The table lists maximum gap near the Fermi level and maximum atomic spin moment for 13 point defects in crystals that contain oxygen, calculated with PBE in GPAW. All geometries come from an earlier relaxation with LDA.

| crystal | crystal structure | defect | max. gap near the Fermi level (eV) | max. spin moment of an atom (μB) |
|---|---|---|---|---|
| YScTa2O8 | P2 | Ta vacancy (site 2 of 2), cell of 23 atoms | 2.922 | 0.697 |
| SnSiO4 | Cmmm | Si vacancy, cell of 23 atoms | 2.584 | 0.352 |
| SiGeN2O | Cc | N interstitial, cell of 31 atoms | 1.648 | 0.326 |
| Si3SnO8 | Cmmm | 12.5% N | 2.875 | 0.268 |
| TaNbO5 | Pm | N-doped, cell of 28 atoms | 0.794 | 0.262 |
| In2Si2O7 | C2/m | 14.3% N | 1.618 | 0.261 |
| Rb3TaO8 | I-42m | F-doped, cell of 24 atoms | 2.820 | 0.195 |
| ScIn3O6 | R3 | Pb-doped, cell of 40 atoms | 1.440 | 0.194 |
| MgZnO2 | P-4m2 | Zn vacancy, cell of 31 atoms | 2.285 | 0.182 |
| SiO2 | P4_12_12 | 25% B | 5.950 | 0.143 |
| LiGaO2 | R-3m | Li-on-Ga antisite, cell of 28 atoms | 4.497 | 0.143 |
| Zn2GeSnO6 | R3 | 25% Li | 2.465 | 0.070 |
| Li2NbBiO6 | R3 | Sn-doped, cell of 40 atoms | 1.797 | 0.059 |

In this table the maximum atomic spin moment and the maximum gap near the Fermi level show no clear relation. Maximum atomic spin moment ranges from 0.059 μB for Sn-doped Li2NbBiO6 to 0.697 μB for the Ta vacancy in YScTa2O8.